# Calculated band gap and volume per atom of crystals that contain sodium

Calculated values (PBE, the unnamed code) of the band gap and volume per atom for 8 crystals that contain sodium follow. The mean atomic mass is not a calculated result. It follows from the formula. With PBE, calculated band gaps tend to fall below measured values. Remark: with PBE, volumes are usually a little above measured ones, and densities a little below.

| crystal | mean atomic mass (u) | band gap (eV) | volume per atom (Å³) |
|---|---|---|---|
| NaHg2SI (P4/mmm) | 116.6 | 0.00 | 31.727 |
| K2NaInAs2 (Ibam) | 61.0 | 0.61 | 30.290 |
| NaSc3HgSbAs3 (R3m) | 78.3 | 0.24 | 28.989 |
| NaSbSe2 (Pmmn) | 75.7 | 0.21 | 26.299 |
| Na3VO4 (I-42m) | 23.0 | 3.83 | 15.329 |
| NaCdAsO4 (Pnma) | 39.2 | 2.16 | 14.330 |
| NaNbO3 (R3m) | 32.8 | 2.48 | 12.767 |
| Na2LiRh3O6 (C2/m) | 38.1 | 1.21 | 10.722 |

- The largest volume per atom in the table belongs to NaHg2SI (31.727 Å³), the smallest to Na2LiRh3O6 (10.722 Å³).
- As a rule, a larger volume per atom goes with a higher mean atomic mass, though not in every case.
- The tendency fails for Na3VO4 and Na2LiRh3O6. Although Na3VO4 has the larger volume per atom (15.329 Å³ against 10.722 Å³), its mean atomic mass is lower (23.0 u against 38.1 u).
- The mean volume per atom is 13.287 Å³ among the 4 crystals that contain oxygen and 29.326 Å³ among the rest.